**Computed lattice parameter a and formation energy in crystals with the Heusler structure that contain osmium**

I ran PBEsol calculations in VASP 6.6.1 for 8 crystals with the Heusler structure that contain osmium. The table gives the resulting lattice parameter a and formation energy for each of them.

| crystal | a (Å) | formation energy (eV/atom) |
|---|---|---|
| FeOs2Sn | 6.1865 | 0.401 |
| TaAlOs2 | 6.1714 | -0.535 |
| NbAlOs2 | 6.1698 | -0.454 |
| AlOs2W | 6.1136 | -0.128 |
| Ti2RuOs | 6.1064 | -0.741 |
| AlOs2Mo | 6.0986 | -0.130 |
| BeOs2Si | 5.7276 | -0.326 |
| Ni2OsSi | 5.7191 | 0.061 |

No crystal in the table has a lattice parameter a above that of FeOs2Sn (6.1865 Å) or below that of Ni2OsSi (5.7191 Å). Formation energy does not follow lattice parameter a here in any way I can make out. Averaged over the 4 crystals that contain aluminium, the lattice parameter a is 6.1383 Å, against 5.9349 Å for the rest. With lattice parameter a values of 6.1865 Å and 6.1698 Å, FeOs2Sn and NbAlOs2 are hard to tell apart by lattice parameter a. Their formation energy separates them clearly, 0.401 eV/atom against -0.454 eV/atom.